Each row gives the calculated mean nearest-neighbour distance, work function and surface energy for one of 19 films with (010) faces. The calculations used PBE, run in the unnamed plane-wave code.

```
crystal           crystal structure    film  mean nearest-neighbour distance (Å)  work function (eV)  surface energy (J/m²)
VW2N3(010)                     Amm2   4.3 Å                                 2.06                4.25                  2.317
CaZrSi2(010)                   Amm2   4.1 Å                                 2.62                3.55                  1.438
CuAsS(010)                     Pnma   3.8 Å                                 2.23                4.99                  0.305
Al3Cu4AgPt2(010)                 Cm   8.4 Å                                 2.51                4.60                  1.165
Si3Ge4Sn2C(010)                Imm2   4.0 Å                                 2.44                4.35                  0.657
NiPdSi2(010)                 P2_1/m   5.1 Å                                 2.29                4.55                  1.427
NiAuSn8(010)                   C222  17.5 Å                                 2.74                4.04                  0.329
Zr3RuW2Si3(010)                Amm2  12.2 Å                                 2.60                3.86                  2.602
BaAu2PbO4(010)                 C2/m   5.7 Å                                 2.08                4.61                  0.335
TiAl6Mo(010)                   C2/m   7.6 Å                                 2.66                4.38                  1.826
WMoSi2Ge2(010)                   Cm   8.2 Å                                 2.59                4.77                  2.223
Ni2SiGe(010)                 P2_1/m   6.8 Å                                 2.28                4.62                  1.579
Ga3Pd7(010)                    C2/m   8.2 Å                                 2.54                4.63                  1.374
NbWMo2(010)                    Cmm2   6.8 Å                                 2.72                4.69                  2.884
TaNb3AsP3(010)                   Cm   5.0 Å                                 2.47                4.56                  2.523
Fe3Co(010)                     Cmmm   4.0 Å                                 2.40                4.76                  2.342
Co5NiRu(010)                     Cm   3.8 Å                                 2.35                4.40                  2.444
Ba3Al2Si2(010)                 Immm  10.2 Å                                 2.88                2.74                  0.680
Na2LiRh3O6(010)                C2/m   4.7 Å                                 2.08                3.57                  1.587
```

NbWMo2(010) shows the highest surface energy of the set, 2.884 J/m², and CuAsS(010) the lowest, 0.305 J/m². The data give no clear trend of surface energy with mean nearest-neighbour distance. NiAuSn8(010) and NbWMo2(010) have nearly the same mean nearest-neighbour distance, 2.74 Å and 2.72 Å, but clearly different surface energies, 0.329 J/m² and 2.884 J/m².